For 7 crystals of space group Amm2, volume per atom and degree of spin polarisation near the Fermi level were calculated with rev-vdW-DF2 in VASP 6.6.1. The table sums up what came out. Unlike the other columns, mean atomic mass follows from the chemical formula alone.

| crystal | mean atomic mass (u) | volume per atom (Å³) | degree of spin polarisation (%) |
|---|---|---|---|
| CoNiN2Cl2 | 36.1 | 13.912 | 3.51 |
| MgCu3O4 | 34.9 | 11.567 | 14.26 |
| CdNiO4 | 39.2 | 10.721 | 15.01 |
| NiHgO4 | 53.9 | 11.067 | 16.71 |
| FeCuO4 | 30.6 | 9.736 | 20.60 |
| MgFeSn2H6 | 32.4 | 11.349 | 25.71 |
| CrNiO4 | 29.1 | 10.323 | 57.47 |

Sorting by volume per atom mostly sorts by degree of spin polarisation near the Fermi level in reverse: crystals with a larger volume per atom generally show a lower degree of spin polarisation near the Fermi level. MgFeSn2H6 and CdNiO4 are a case where it does not hold. MgFeSn2H6 has 11.349 Å³ for volume per atom and CdNiO4 has 10.721 Å³, yet the degree of spin polarisation near the Fermi level of MgFeSn2H6 is higher, at 25.71 % against 15.01 %. The degree of spin polarisation near the Fermi level is highest for CrNiO4, at 57.47 %, and lowest for CoNiN2Cl2, at 3.51 %.